The table below lists the basal-plane product of resistivity and mean free path, phonon-limited resistivity at 300 K, formation energy and c-axis Drude plasma energy of 8 crystals of two elements. All values were calculated with r2SCAN using the unnamed plane-wave code.

```
crystal          basal-plane product of resistivity and mean free path (×10⁻¹⁶ Ω m²)  resistivity from phonons at 300 K (μΩ cm)  formation energy (eV/atom)  c-axis Drude plasma energy (eV)
CuAg3 (I4/mmm)                                                                  8.33                                        2.3                        0.09                              9.1
AlCu5 (P-62m)                                                                   9.03                                        3.6                       -0.14                              8.8
Cu2Sn (P4/nmm)                                                                  7.78                                        6.3                        0.04                              7.6
Ta3W2 (I4/mmm)                                                                  5.69                                       10.3                       -0.09                              6.2
RhRu (WC type)                                                                  4.70                                       10.4                        0.03                              7.2
Pt3Re (I4/mmm)                                                                  6.60                                       10.9                       -0.04                              3.9
Nb2Pd (P4/nmm)                                                                  8.45                                       22.1                       -0.24                              4.0
Sc2N (I4_1/amd)                                                                19.79                                       97.1                       -1.42                              2.8
```

There is a tendency in the table for the formation energy to be lower where the phonon-limited resistivity at 300 K is higher. The tendency is not without exceptions. Compare RhRu with AlCu5: the phonon-limited resistivity at 300 K of RhRu, 10.4 μΩ cm, is higher than the 3.6 μΩ cm of AlCu5, and yet the formation energy of RhRu, 0.03 eV/atom, is higher than that of AlCu5, -0.14 eV/atom. The formation energy ranges from -1.42 eV/atom for Sc2N to 0.09 eV/atom for CuAg3.